### Calculated effective electron mass and minimum direct gap for crystals that contain aluminium

Each row gives one of 6 crystals that contain aluminium, with the effective electron mass and minimum direct gap calculated with PBEsol+D3(BJ) in GPAW 26.7.0. Relaxation of the crystal structures was done first, with PBE+D3(BJ).

<table>
<tr><th>crystal</th><th>electron mass (mₑ)</th><th>minimum direct gap (eV)</th></tr>
<tr><td>AlS (P6_3mc)</td><td>0.55</td><td>2.32</td></tr>
<tr><td>AlGa2B3N6 (Amm2)</td><td>0.48</td><td>2.18</td></tr>
<tr><td>Al2GaBN4 (P-6m2)</td><td>0.28</td><td>1.99</td></tr>
<tr><td>AlGa5N6 (P-6m2)</td><td>0.17</td><td>1.66</td></tr>
<tr><td>Al4TeSe2S (P3m1)</td><td>0.44</td><td>1.24</td></tr>
<tr><td>AlBAsN (P-6m2)</td><td>0.16</td><td>0.63</td></tr>
</table>

A larger minimum direct gap mostly goes with a larger effective electron mass. Al2GaBN4 runs against this: its minimum direct gap is larger than that of Al4TeSe2S (1.99 eV against 1.24 eV), yet its effective electron mass is smaller (0.28 mₑ against 0.44 mₑ). The effective electron mass ranges from 0.16 mₑ for AlBAsN to 0.55 mₑ for AlS.